Lattice parameter a and density of crystals with the hcp structure

Each row gives lattice parameter a and density for one of 10 crystals with the hcp structure. The numbers were calculated with rev-vdW-DF2, using VASP.

| crystal | a (Å) | density (g/cm³) |
|---|---|---|
| Pt | 2.75 | 20.89 |
| Rh | 2.71 | 12.35 |
| Pd | 2.74 | 11.78 |
| Pb | 3.47 | 11.16 |
| Ag | 2.90 | 10.38 |
| Sb | 3.44 | 7.45 |
| Sn | 3.34 | 7.22 |
| Si | 2.70 | 3.20 |
| Be | 2.27 | 1.89 |
| Mg | 3.18 | 1.78 |

The lattice parameter a does not follow the density in any obvious way. The largest lattice parameter a in the table belongs to Pb, at 3.47 Å. The smallest belongs to Be, at 2.27 Å.